Worked example: distance to the site's neighbours and change in volume per atom of point defects in crystals that contain oxygen

Here we look at 11 point defects in crystals that contain oxygen. Their distance to the site's neighbours and change in volume per atom, given in the table, come from calculations with SOGGA carried out in VASP 6.6.1.

```
crystal     crystal structure                      defect  mean distance to neighbours (Å)  change in volume (%)
AlCuO2               P6_3/mmc                    12.5% Pb                           2.1972                   7.8
Ba2Nb5O9               P4/mmm  La-doped, cell of 32 atoms                           2.8341                  -0.7
HfO2                 P4_2/nmc                       25% W                           2.0542                  -2.6
ZrO2                   P2_1/c  Ni-doped, cell of 24 atoms                           2.0786                  -2.0
HfNb3O6                   R-3  Zr-doped, cell of 40 atoms                           2.0971                   0.2
RuO2                 P4_2/mnm  Na-doped, cell of 24 atoms                           2.1852                   2.9
CuScO2               P6_3/mmc   Y-doped, cell of 32 atoms                           2.2176                   2.4
Ti2O                CdI2 type                       25% N                           2.0690                   0.4
Ba3ZnRu2O9              P-3m1  Re-doped, cell of 30 atoms                           1.9197                   0.9
NiO                      R-3m  Si-doped, cell of 28 atoms                           1.8069                   0.9
TiO2                 P4_2/mnm  Sn-doped, cell of 24 atoms                           2.0486                   2.3
```

The distance to the site's neighbours ranges from 1.8069 Å for Si-doped NiO up to 2.8341 Å for La-doped Ba2Nb5O9. Sorting the crystals by change in volume per atom leaves the distance to the site's neighbours scattered, so within this table the two are not clearly related.